**The density of states near the Fermi level and work function of films with (11-20) faces that contain nitrogen**

We collect here the density of states near the Fermi level and work function of 9 films with (11-20) faces that contain nitrogen. PBE calculations in CP2K provide every value. A prior relaxation with PBEsol supplies the crystal structures for these calculations.

| crystal | crystal structure | film | DOS within 0.2 eV of the Fermi level (states/eV per atom) | work function (eV) |
|---|---|---|---|---|
| Ti2NO(11-20) | R-3m | 6.0 Å | 0.829 | 2.9 |
| HfWN2(11-20) | P-6m2 | 4.4 Å | 0.764 | 4.0 |
| HfTiN2(11-20) | P-6m2 | 7.6 Å | 0.603 | 3.7 |
| Ga2CuSiN4(11-20) | P-6m2 | 4.8 Å | 0.366 | 5.3 |
| ZrTaNb2N4(11-20) | P3m1 | 7.5 Å | 0.621 | 3.8 |
| Zr2CN(11-20) | R-3m | 8.2 Å | 0.261 | 3.1 |
| ZrHfCN(11-20) | R3m | 6.5 Å | 0.469 | 3.3 |
| HfMoN2(11-20) | P-6m2 | 6.0 Å | 0.885 | 4.0 |
| VWCN(11-20) | R3m | 9.0 Å | 0.565 | 4.4 |

In this set, the density of states near the Fermi level does not follow the work function in any recognizable way. A mean work function of 3.4 eV characterizes the 3 crystals that contain zirconium, while the remaining crystals average 4.0 eV.